Computed density, elastic constant C12 and volume per atom in crystals that contain tin

For 15 crystals that contain tin, the density, elastic constant C12 and volume per atom were calculated with MACE-MPA-0 in MACE, and the results are collected in the table.

\begin{tabular}{lrrr}
\hline
crystal & density (g/cm³) & C12 (GPa) & volume per atom (Å³) \\
\hline
SnSiO4 (F-43m) & 2.5 & 93 & 22.928 \\
SiGe3Sn6 (R3m) & 5.3 & 36 & 30.078 \\
Sn2SeS (R-3m) & 5.5 & 33 & 26.439 \\
GeSn4 (R-3m) & 5.5 & 29 & 33.152 \\
BaAl2SnO6 (P4/mmm) & 5.9 & 178 & 11.343 \\
La2TiSnO6 (R-3) & 6.1 & 129 & 14.756 \\
Zr2GeSnO8 (I-42m) & 6.2 & 153 & 11.272 \\
ScSn3As4 (Pm-3m) & 6.2 & 29 & 23.354 \\
Ba3TiSn2O9 (P4/mmm) & 6.6 & 83 & 14.111 \\
ZnAu2SnTe4 (I-42m) & 6.9 & 36 & 32.757 \\
HgSnS2 (R-3m) & 6.9 & 67 & 22.985 \\
Be2GeSnBi4 (I-4) & 7.3 & 35 & 29.585 \\
Mn3Fe3Sn2 (P-6m2) & 8.2 & 64 & 14.376 \\
Zr2AuRhSn2 (R3m) & 9.0 & 87 & 22.256 \\
CoCu2Ag3Sn2 (R3m) & 9.2 & 87 & 16.895 \\
\hline
\end{tabular}

There is a tendency for the elastic constant C12 to be lower where the volume per atom is larger. The trend does not hold everywhere. Compared with Mn3Fe3Sn2, SnSiO4 has a larger volume per atom (22.928 Å³ against 14.376 Å³), but its elastic constant C12 is higher (93 GPa against 64 GPa). SnSiO4 and ScSn3As4 have nearly the same volume per atom (22.928 Å³ and 23.354 Å³) but clearly different values of the elastic constant C12: 93 GPa and 29 GPa. The 5 crystals that contain oxygen have a mean elastic constant C12 of 127 GPa, compared with 50 GPa for the others.